Comparison of band gaps across crystals that contain indium

Calculations with LDA in GPAW were carried out for 10 crystals that contain indium, and the resulting band gaps are tabulated below. All structures used here had been relaxed beforehand, with PBE. The mean atomic mass is included for reference. It is fixed by the formula and does not come from the calculations.

```
crystal,structure,mean atomic mass (u),band gap (eV)
AlIn2AsP2,P3m1,66,0.27
GaIn3P4,P-43m,67,0.42
AlGaInSb3,Cm,96,0.00
In3CoCu,P3m1,93,0.00
InP,rock salt,73,0.00
InAu,CsCl type,156,0.00
Mg2AlGaIn2O8,Pm,36,2.06
ScInN2,P3m1,47,0.82
InP3O9,Cc,27,4.25
InAuSn,C2/m,144,0.00
```

As a rule, though not without exceptions, the band gap is smaller for those crystals whose mean atomic mass is higher. The trend does not hold for GaIn3P4 and AlIn2AsP2: although GaIn3P4 has the higher mean atomic mass of the two (67 u against 66 u), its band gap of 0.42 eV is larger than the 0.27 eV of AlIn2AsP2.

Band gaps calculated with LDA are usually smaller than measured ones.